## Computed surface energy and mean nearest-neighbour distance, films with (11-20) faces that contain fluorine

Below are the surface energy and mean nearest-neighbour distance for 10 films with (11-20) faces that contain fluorine. All values are my own calculations, done with PET-MAD-S 1.6 in UPET.

```
crystal	crystal structure	film	surface energy (J/m²)	mean nearest-neighbour distance (Å)
CsBrF6(11-20)	R-3	8.0 Å	0.104	2.0201
LuF3(11-20)	P-3m1	7.7 Å	0.565	2.1315
NaYF4(11-20)	R-3m	3.9 Å	0.513	2.1608
CaCdF4(11-20)	R-3m	7.6 Å	0.714	2.2664
Ca2ClF3(11-20)	R3m	5.9 Å	0.655	2.2838
NbSbF(11-20)	R3m	6.1 Å	0.372	2.3201
SrCaF4(11-20)	R-3m	5.9 Å	0.691	2.3315
Ca2SF2(11-20)	P-3m1	9.7 Å	0.825	2.3856
Y2ClF(11-20)	R3m	3.7 Å	0.747	2.4122
LuYSe2F2(11-20)	R-3m	6.1 Å	0.918	2.4467
```

Sorting by surface energy roughly sorts by mean nearest-neighbour distance too, since higher surface energies tend to come with larger mean nearest-neighbour distances. One pair that does not fit is LuF3(11-20) (surface energy 0.565 J/m², mean nearest-neighbour distance 2.1315 Å) and NbSbF(11-20) (surface energy 0.372 J/m², mean nearest-neighbour distance 2.3201 Å). The surface energy of LuF3(11-20) is higher, and still its mean nearest-neighbour distance is smaller. Of all entries, LuYSe2F2(11-20) comes out with the highest surface energy (0.918 J/m²). The lowest surface energy is that of CsBrF6(11-20), at 0.104 J/m².